This table gives calculated degrees of spin polarisation near the Fermi level for 9 crystals that contain oxygen. The method is WC, and the program is SIESTA. Before these calculations, all structures were relaxed with a different method, r2SCAN. Unlike the other columns, the mean atomic mass comes from the chemical formula, not from the calculations.

| crystal | degree of spin polarisation (%) | mean atomic mass (u) |
|---|---|---|
| Ba2NbRuO6 (P4/mmm) | 15.26 | 56.5 |
| Ba2RuSnO6 (P4/mmm) | 43.78 | 59.0 |
| SrTiBi2O6 (P4/mmm) | 74.69 | 64.9 |
| La2AlRuO6 (R-3) | 84.64 | 50.2 |
| AlRuBi2O6 (R-3) | 85.95 | 64.2 |
| AlIn2RuO6 (R-3) | 96.52 | 45.4 |
| MnCdO3 (I4/mcm) | 96.62 | 43.1 |
| VO2 (rutile) | 97.02 | 27.6 |
| CdCuSiGeO6 (R3) | 98.82 | 37.3 |

- CdCuSiGeO6 has the highest degree of spin polarisation near the Fermi level in the table, 98.82 %, and Ba2NbRuO6 has the lowest, at 15.26 %.
- Crystals with a higher mean atomic mass mostly have a lower degree of spin polarisation near the Fermi level.
- SrTiBi2O6 and Ba2NbRuO6 go against the tendency. With 64.9 u against 56.5 u, the mean atomic mass of SrTiBi2O6 is higher, while its degree of spin polarisation near the Fermi level, 74.69 %, is higher than that of Ba2NbRuO6, 15.26 %.
- For the degree of spin polarisation near the Fermi level, the mean is 65.23 % over the 5 crystals that contain ruthenium and 91.79 % over all others.